LDA calculations in SIESTA supplied the elastic constant C33 and Drude plasma energy of the 6 crystals of two elements in the following table.

| crystal | C33 (GPa) | Drude plasma energy (eV) |
|---|---|---|
| RhW (P4/mmm) | 567.70 | 7.39 |
| AuPd (P4/mmm) | 230.54 | 6.62 |
| ZnPd (P4/mmm) | 210.55 | 7.52 |
| TiH2 (I4/mmm) | 163.85 | 3.21 |
| ZrH2 (I4/mmm) | 159.42 | 3.78 |
| PtSe2 (CdI2 type) | 69.59 | 3.11 |

The elastic constant C33 ranges from 69.59 GPa for PtSe2 to 567.70 GPa for RhW. The Drude plasma energy and the elastic constant C33 broadly go together: crystals whose Drude plasma energy is higher mostly have a higher elastic constant C33.

A departure from this is found for ZnPd and RhW. Although the Drude plasma energy of ZnPd is higher (7.52 eV versus 7.39 eV), its elastic constant C33 is lower (210.55 GPa versus 567.70 GPa). With nearly equal Drude plasma energy, 7.39 eV for RhW and 7.52 eV for ZnPd, the two crystals differ clearly in elastic constant C33: 567.70 GPa against 210.55 GPa.